Calculated net spin moment per atom and band gap on the k-point mesh of crystals that contain chromium

Below are 10 crystals that contain chromium with their net spin moment per atom and band gap on the k-point mesh. We computed them with r2SCAN, using VASP 6.6.1. Before the calculations, the structures were relaxed with PBE+U. Gaps under 0.1 eV are given as zero. Mean atomic masses come from the formulas, not from the calculations.

\begin{tabular}{lrrr}
\hline
crystal & mean atomic mass (u) & net moment per atom (μB) & gap on the k-point mesh (eV) \\
\hline
Cr3NiAg2O8 (R-3m) & 39.89 & 0.571 & 0.0 \\
Cr2FeBiO8 (P-3m1) & 41.40 & 0.435 & 0.0 \\
CrCu2OF4 (Cmcm) & 33.88 & 0.250 & 0.0 \\
KCrAgF6 (Imma) & 34.77 & 0.222 & 0.0 \\
Mn5CrO8 (P1) & 32.48 & 0.071 & 0.7 \\
Cs4Cr2O5 (C2/c) & 65.06 & 0.000 & 1.0 \\
Mg2CrAsO6 (Cmcm) & 27.15 & 0.000 & 0.3 \\
MgCr2O4 (I4\_1/amd) & 27.47 & 0.000 & 2.5 \\
K2Cr4O9 (P4\_2/m) & 28.68 & 0.000 & 0.4 \\
CrBiO3 (Pnma) & 61.79 & 0.000 & 2.1 \\
\hline
\end{tabular}

The band gap on the k-point mesh and the net spin moment per atom mostly run against each other: a larger band gap on the k-point mesh usually means a smaller net spin moment per atom. The trend fails for Mn5CrO8 and Mg2CrAsO6. Mn5CrO8 has the larger band gap on the k-point mesh of the two, 0.7 eV against 0.3 eV. Still, its net spin moment per atom is larger, at 0.071 μB against 0.000 μB.